### Table of elastic constant C33, Drude plasma energy, elastic constant C13 and elastic constant C44 for a set of crystals of space group I4/mmm that contain germanium

Listed below are the elastic constant C33, Drude plasma energy, elastic constant C13 and elastic constant C44 of 6 crystals of space group I4/mmm that contain germanium. All values are calculated, with PBEsol as the method and the unnamed code as the program.

\begin{tabular}{lrrrr}
\hline
crystal & C33 (GPa) & Drude plasma energy (eV) & C13 (GPa) & C44 (GPa) \\
\hline
SrGe4 & 56.8 & 6.45 & 41 & 6.9 \\
ZrTiGe & 273.4 & 4.09 & 68 & 56.4 \\
TiTaGe & 326.9 & 4.10 & 86 & 56.4 \\
WGe2 & 392.6 & 3.38 & 96 & 153.7 \\
TiVGe & 325.2 & 3.78 & 100 & 85.4 \\
Ru2Ge3 & 268.1 & 4.43 & 124 & 72.3 \\
\hline
\end{tabular}

- At the upper end of the range, SrGe4 reaches a Drude plasma energy of 6.45 eV. At the lower end stands WGe2, with 3.38 eV.
- Crystals with a higher elastic constant C33 tend to have a lower Drude plasma energy, although the relation is not strict.
- This does not hold for TiTaGe and ZrTiGe. The elastic constant C33 is 326.9 GPa for TiTaGe and 273.4 GPa for ZrTiGe, while the Drude plasma energy is 4.10 eV and 4.09 eV, so the Drude plasma energy of TiTaGe is higher.